The table below gives the calculated band gap, effective hole mass and effective electron mass of 6 crystals of four elements, obtained with PBEsol in GPAW 26.7.0. Relaxation of the structures had been done with PBE ahead of these runs.

\begin{tabular}{lrrrr}
\hline
crystal & structure & band gap (eV) & hole mass (mₑ) & electron mass (mₑ) \\
\hline
Cu2HgSiS4 & I-4 & 0.53 & 0.28 & 0.12 \\
CaZnCd2O4 & Cm & 0.63 & 0.49 & 0.16 \\
GaBSbAs & R3m & 0.63 & 0.13 & 0.30 \\
Hf2SiSnO8 & Immm & 1.92 & 1.62 & 0.37 \\
Na3BiSbCl9 & P3m1 & 2.43 & 0.69 & 0.86 \\
Tl3BiSbCl9 & P3m1 & 2.51 & 0.86 & 0.94 \\
\hline
\end{tabular}

At the top end, Tl3BiSbCl9 reaches a band gap of 2.51 eV, and at the bottom end Cu2HgSiS4 has 0.53 eV. The band gap generally follows the effective electron mass: where one is larger, the other is usually larger.

Calculations of this kind do not show whether all of these crystals can be made, and some exist only on paper.